The table below lists the layer spacing and interlayer binding energy of 17 sheets that contain selenium, which I calculated with r2SCAN+D3(BJ) in GPAW 26.7.0.

```
crystal                            form  layer spacing (Å)  binding energy of the two layers (J/m²)
TiSe2     parallel, Se over a deeper Se             6.0777                                   0.4043
BiSbSe3   parallel, Se over a deeper Se             9.7325                                   0.3138
Bi2Te2Se           parallel, Te over Te            10.2412                                   0.3118
Bi2TeSe2           parallel, Se over Te             9.9677                                   0.3108
GeSeS           turned 180°, Se over Se             6.0001                                   0.2957
HfSeS           turned 180°, Se over Hf             6.1466                                   0.2935
SnSeS             turned 180°, S over S             6.1413                                   0.2700
GaInSeS      parallel, Se over a hollow             8.1333                                   0.2508
GaSe               parallel, Se over Ga             8.0412                                   0.2487
GaInSe2   turned 180°, Se over a hollow             8.2920                                   0.2477
GaInTeSe        turned 180°, Te over In             8.5095                                   0.2433
HfTeSe          turned 180°, Se over Te             7.1755                                   0.2048
GeSe2              parallel, Se over Se             6.7488                                   0.1930
SnSe2           turned 180°, Se over Se             7.0349                                   0.1668
Al2SeS           turned 180°, Se over S             8.6559                                   0.1575
Ga2TeSe            parallel, Te over Se             8.9585                                   0.1542
In2SeS           turned 180°, S over Se             9.0364                                   0.1521
```

I find the largest layer spacing for Bi2Te2Se, 10.2412 Å, and the smallest layer spacing for GeSeS, 6.0001 Å. There is no consistent pattern linking interlayer binding energy to layer spacing among these entries. The 3 crystals that contain bismuth have a mean layer spacing of 9.9805 Å. For the others the mean is 7.4966 Å.